**Volume per atom and shear modulus of crystals of two elements: calculated values**

The volume per atom and shear modulus of 11 crystals of two elements are given below. These values come from calculations with WC in Quantum ESPRESSO.

| crystal | structure | volume per atom (Å³) | shear modulus (GPa) |
|---|---|---|---|
| Au2O | Pn-3m | 17.219 | 2.33 |
| KCl | rock salt | 30.756 | 9.62 |
| HgSe | zinc blende | 29.050 | 13.85 |
| HgS | zinc blende | 25.606 | 15.05 |
| VSe | rock salt | 17.754 | 19.44 |
| LaS | rock salt | 24.561 | 43.43 |
| Al3Rh | Cu3Au type | 14.220 | 48.68 |
| YP | rock salt | 22.000 | 62.24 |
| CoSi2 | fluorite | 12.560 | 71.94 |
| TiPd3 | Cu3Au type | 14.573 | 100.74 |
| TiPt3 | Cu3Au type | 14.899 | 121.62 |

The highest shear modulus in the table belongs to TiPt3, at 121.62 GPa. The lowest belongs to Au2O, at 2.33 GPa. Next we compare the volume per atom with the shear modulus. Crystals with a larger volume per atom mostly have a lower shear modulus. HgS and Au2O run against this tendency. Although HgS has the larger volume per atom (25.606 Å³, compared with 17.219 Å³ for Au2O), its shear modulus of 15.05 GPa is higher than the 2.33 GPa of Au2O. We find the same kind of exception for TiPt3 and Al3Rh. Here TiPt3 has the larger volume per atom, 14.899 Å³ compared with 14.220 Å³. Its shear modulus should then follow the tendency. Instead, the shear modulus of TiPt3 is higher, at 121.62 GPa compared with 48.68 GPa for Al3Rh.